**Titanium vacancies in crystals that contain nitrogen: outward shift of the neighbours, density of states near the Fermi level and maximum shift of a host atom**

Here we look at 13 titanium vacancies in crystals that contain nitrogen. Their outward shift of the neighbours, density of states near the Fermi level and maximum shift of a host atom were calculated with r2SCAN, using VASP, and are given in the table.

```
crystal,crystal structure,defect,mean outward shift of neighbours (Å),DOS within 0.4 eV of the Fermi level (states/eV per atom),max. shift of a host atom (Å)
ZrTiN,Pmn2_1,"Ti vacancy, cell of 23 atoms",0.081,0.57,0.16
Ti2N,P4_2/mnm,"Ti vacancy, cell of 23 atoms",0.028,0.56,0.11
TiMoN2,P-3m1,"Ti vacancy, cell of 35 atoms",0.103,0.45,0.16
TiN,rock salt,"Ti vacancy, cell of 31 atoms",0.048,0.41,0.07
ZrTiNO,R3m,"Ti vacancy, cell of 27 atoms",0.137,0.35,0.19
ZrHfTiN3,P2/m,"Ti vacancy (site 1 of 2), cell of 23 atoms",0.107,0.30,0.11
Ti3CN2,I4/mmm,"Ti vacancy (next to 4 C and 2 N), cell of 29 atoms",0.053,0.29,0.10
ZrTiN2,R-3m,"Ti vacancy, cell of 27 atoms",0.120,0.28,0.13
Zr2HfTiN4,R3m,"Ti vacancy, cell of 31 atoms",0.107,0.28,0.12
ZrTi2N3,I4/mmm,"Ti vacancy, cell of 29 atoms",0.099,0.28,0.17
Ti2CN,R-3m,"Ti vacancy (next to 6 C), cell of 31 atoms",0.063,0.26,0.07
ZrTi2CN2,I4mm,"Ti vacancy (next to 4 C and 2 N), cell of 29 atoms",0.092,0.26,0.17
ZrTiCN,P4/mmm,"Ti vacancy, cell of 31 atoms",0.189,0.22,0.21
```

Most of the time, the crystals whose maximum shift of a host atom is larger are also the ones whose outward shift of the neighbours is larger. This does not hold for the Ti vacancy in ZrTiN and the Ti vacancy in ZrHfTiN3, though: the maximum shift of a host atom of the Ti vacancy in ZrTiN is larger (0.16 Å compared with 0.11 Å), yet its outward shift of the neighbours is smaller than that of the Ti vacancy in ZrHfTiN3 (0.081 Å compared with 0.107 Å). The same thing happens with the Ti vacancy in ZrTi2N3 and the Ti vacancy in ZrTiN2. Even though the Ti vacancy in ZrTi2N3 has the larger maximum shift of a host atom, at 0.17 Å versus 0.13 Å, its outward shift of the neighbours is smaller: 0.099 Å for the Ti vacancy in ZrTi2N3 and 0.120 Å for the Ti vacancy in ZrTiN2. The 8 crystals that contain zirconium have a mean maximum shift of a host atom of 0.16 Å, compared with 0.10 Å for the others.